## Degree of spin polarisation near the Fermi level, density, maximum atomic spin moment and volume per atom of crystals of three elements, calculated values

For 13 crystals of three elements, the degree of spin polarisation near the Fermi level, density, maximum atomic spin moment and volume per atom were computed with PBEsol in VASP. The table shows them.

```
crystal            degree of spin polarisation (%)  density (g/cm³)  max. spin moment of an atom (μB)  volume per atom (Å³)
ErSbO4 (I-4m2)                              100.00            6.615                               2.9                14.769
Fe3NiPt2 (P4/mmm)                            68.39           13.331                               3.0                12.797
FeNi6Pt (Fm-3m)                              68.24           11.186                               3.0                11.191
Fe4Si3Sn (R3)                                64.79            7.332                               1.4                12.069
Fe3Co4Pd (Pm)                                63.30            9.291                               2.6                11.387
Li6CoAs2 (P-62m)                             43.71            3.222                               1.2                14.341
Mn2Au3Ir3 (P-4m2)                            41.83           17.861                               3.8                14.845
TiCu3O4 (P2/m)                               32.55            5.559                               0.5                11.296
Co2NiIr (P2_1/m)                             21.60           13.365                               1.6                11.455
FeNiP4 (P2/m)                                19.92            5.122                               0.6                12.883
Co4NiRu3 (Amm2)                               4.67           10.759                               1.4                11.530
NaFe2Sb2 (I4/mmm)                             4.20            6.127                               2.1                20.502
CrPtO2 (R-3m)                                 0.58           10.539                               2.8                10.993
```

In most cases, the crystal with the higher density also has the larger maximum atomic spin moment. An exception is Co2NiIr: its density is higher than that of ErSbO4 (13.365 g/cm³ against 6.615 g/cm³), yet its maximum atomic spin moment is smaller (1.6 μB against 2.9 μB).